On the band gap and formation energy of crystals of space group Pm that contain oxygen

The following table holds calculated band gap and formation energy for 9 crystals of space group Pm that contain oxygen. The calculations used PBEsol and were run in GPAW 26.7.0. Unlike the other columns, the mean atomic mass is taken from the formula, not from the calculations.

| crystal | band gap (eV) | mean atomic mass (u) | formation energy (eV/atom) |
|---|---|---|---|
| ZnSiH2O4 | 3.289 | 19.9 | -1.76 |
| ZrGe3O8 | 2.990 | 36.4 | -2.03 |
| Ca2ZrSnO6 | 2.647 | 38.6 | -2.74 |
| TaNb3O10 | 2.573 | 44.3 | -2.69 |
| CdSiH2O4 | 2.233 | 25.8 | -1.64 |
| HgSiH2O4 | 0.922 | 36.8 | -1.41 |
| TaNbV2O10 | 0.744 | 38.3 | -2.44 |
| HfTiW2O8 | 0.000 | 60.2 | -2.53 |
| ZrHfTa2O8 | 0.000 | 63.3 | -3.00 |

- The band gap and the mean atomic mass mostly move in opposite directions: crystals with a larger band gap usually show a lower mean atomic mass.
- Compare Ca2ZrSnO6 and CdSiH2O4: the first has the larger band gap, 2.647 eV against 2.233 eV, but its mean atomic mass is higher, 38.6 u against 25.8 u.
- Along ZnSiH2O4 3.289 eV, CdSiH2O4 2.233 eV, HgSiH2O4 0.922 eV, where a single element moves down its group, the band gap drops at every step.